The table below holds the densities of states near the Fermi level of 12 crystals of space group P2/m, obtained from r2SCAN calculations performed in VASP 6.6.1. These calculations start from structures relaxed with PBEsol. The mean atomic mass is not a calculated result but follows from the chemical formula.

| crystal | mean atomic mass (u) | DOS within 0.2 eV of the Fermi level (states/eV per atom) |
|---|---|---|
| CuAu3Bi4 | 186.3 | 0.391 |
| AlW7 | 164.2 | 0.447 |
| CuAgAu2Sn4 | 130.0 | 0.315 |
| TaNbMo2 | 116.4 | 0.628 |
| HfNb3 | 114.3 | 1.291 |
| NiPdTe2Se2 | 96.4 | 0.463 |
| Al2CuAu | 78.6 | 0.288 |
| Co2PtPbO4 | 73.0 | 0.202 |
| CrReS4 | 61.1 | 0.347 |
| Ti4Si3Ge | 43.5 | 0.477 |
| TiAl | 37.4 | 0.642 |
| Al7Co | 31.0 | 0.434 |

Across these crystals, the density of states near the Fermi level does not follow the mean atomic mass in any evident way. The density of states near the Fermi level spans from 0.202 states/eV per atom for Co2PtPbO4 to 1.291 states/eV per atom for HfNb3. Although TaNbMo2 and HfNb3 share almost the same mean atomic mass (116.4 u, 114.3 u), their densities of states near the Fermi level differ clearly, at 0.628 states/eV per atom and 1.291 states/eV per atom.